Calculated band gap and ionisation energy of films with (10-10) faces

We calculate the band gap and ionisation energy of 11 films with (10-10) faces. We use r2SCAN and run the calculations in the unnamed plane-wave code. The table below shows the results. We take the structures as relaxed with PBE.

```json
[
  {"crystal": "Ga6Sb3AsP2(10-10)", "crystal structure": "P31m", "film": "12.5 Å", "band gap (eV)": 0.9, "ionisation energy (eV)": 4.84},
  {"crystal": "HgTe(10-10)", "crystal structure": "P3_221", "film": "13.7 Å", "band gap (eV)": 1.0, "ionisation energy (eV)": 4.98},
  {"crystal": "Zn4CdO5(10-10)", "crystal structure": "–", "film": "14 Å, Cd at the surface", "band gap (eV)": 0.8, "ionisation energy (eV)": 5.10},
  {"crystal": "CdPbTe2(10-10)", "crystal structure": "R-3m", "film": "7.8 Å", "band gap (eV)": 1.1, "ionisation energy (eV)": 5.14},
  {"crystal": "Ga5InAs3P3(10-10)", "crystal structure": "P31m", "film": "12.0 Å", "band gap (eV)": 1.5, "ionisation energy (eV)": 5.41},
  {"crystal": "SiGe(10-10)", "crystal structure": "R-3m", "film": "3.4 Å, H-capped", "band gap (eV)": 2.5, "ionisation energy (eV)": 5.43},
  {"crystal": "Zn4NiO5(10-10)", "crystal structure": "–", "film": "14 Å, Ni at the surface", "band gap (eV)": 1.1, "ionisation energy (eV)": 5.67},
  {"crystal": "ZnO(10-10)", "crystal structure": "–", "film": "14 Å, Zn at the surface", "band gap (eV)": 1.2, "ionisation energy (eV)": 6.02},
  {"crystal": "ZnS(10-10)", "crystal structure": "P6_3mc", "film": "10.0 Å", "band gap (eV)": 2.4, "ionisation energy (eV)": 6.09},
  {"crystal": "AlGa5N6(10-10)", "crystal structure": "P31m", "film": "14.4 Å", "band gap (eV)": 2.3, "ionisation energy (eV)": 6.14},
  {"crystal": "MgZn3CdHgO6(10-10)", "crystal structure": "–", "film": "10 Å, Hg at the surface", "band gap (eV)": 1.6, "ionisation energy (eV)": 6.26}
]
```

The band gap of SiGe(10-10) is 2.5 eV. This is the largest value here. The smallest value belongs to Zn4CdO5(10-10), at 0.8 eV. The table shows a trend. The ionisation energy is usually higher in crystals whose band gap is larger. An exception is SiGe(10-10) against MgZn3CdHgO6(10-10): SiGe(10-10) has the larger band gap of the two (2.5 eV against 1.6 eV), yet its ionisation energy of 5.43 eV is lower than that of MgZn3CdHgO6(10-10) (6.26 eV). Another exception comes from Ga5InAs3P3(10-10) and Zn4NiO5(10-10). The band gap of Ga5InAs3P3(10-10) is 1.5 eV, and that of Zn4NiO5(10-10) is 1.1 eV. So Ga5InAs3P3(10-10) has the larger band gap. Still, its ionisation energy of 5.41 eV is lower than the 5.67 eV of Zn4NiO5(10-10).